Each row gives the basal-plane Drude plasma energy and density of one of 8 crystals that contain strontium, as calculated with PBEsol in the unnamed code.

```
crystal            basal-plane Drude plasma energy (eV)  density (g/cm³)
SrGe2 (P6/mmm)                                    5.859              5.2
SrAgO2 (P4/mmm)                                   5.519              6.5
SrCuAuGe2 (I-4m2)                                 5.073              8.4
SrCuO2 (P4/mmm)                                   5.045              5.9
SrGa2Ag3 (P6/mmm)                                 4.482              7.5
SrAlGe (P-6m2)                                    4.410              4.2
SrMg2Si2 (P-3m1)                                  4.347              2.5
SrRhGe3 (I4mm)                                    3.913              6.9
```

Knowing the basal-plane Drude plasma energy of a crystal in this table says little about its density. Of all entries, SrCuAuGe2 has the highest density, at 8.4 g/cm³, and SrMg2Si2 the lowest, at 2.5 g/cm³.